### Comparing band gaps among crystals of space group P-43m

Here we look at 16 crystals of space group P-43m. Their band gaps, as listed below, are results of calculations with HSE06@PBE, performed in GPAW. It should be mentioned that the crystal structures were taken from an earlier relaxation with r2SCAN. The mean atomic mass given in the table is not a result of the calculations. It follows directly from the chemical formula.

```
crystal   mean atomic mass (u)  band gap (eV)
Y2Mg3Bi4                   121          1.414
Ca4Cl5F3                    33          6.498
Zr3SiO8                     36          5.925
Y2Mg3As4                    61          1.978
Y2Mg3Sb4                    82          1.641
Hf3SiO8                     58          6.243
SiGe7                       67          0.775
Zn4TeSe3                    78          1.954
Cd4TeSe3                   102          1.219
Sr4Cl5F3                    49          6.488
Zr3HfS8                     59          2.100
Si3Ge5                      56          0.928
AlB3As4                     45          1.568
Zr3HfSe8                    90          1.505
Y2Mg3P4                     42          2.133
Mg4Cl5F3                    28          4.854
```

In most cases, a crystal whose band gap is larger has a mean atomic mass that is lower. The tendency does not hold for every pair. Compare Y2Mg3Sb4 and Si3Ge5: Y2Mg3Sb4 has the larger band gap (1.641 eV against 0.928 eV), while its mean atomic mass is higher (82 u against 56 u).

Zr3HfS8 and AlB3As4 likewise do not follow the pattern. Of the two, Zr3HfS8 has the larger band gap (2.100 eV, compared with 1.568 eV for AlB3As4). Its mean atomic mass, however, is higher, with 59 u for Zr3HfS8 and 45 u for AlB3As4. The 3 crystals that contain fluorine have a mean band gap of 5.947 eV, while the others have a mean of 2.260 eV. Among these crystals, the band gap is largest for Ca4Cl5F3 and smallest for SiGe7, with values of 6.498 eV and 0.775 eV respectively.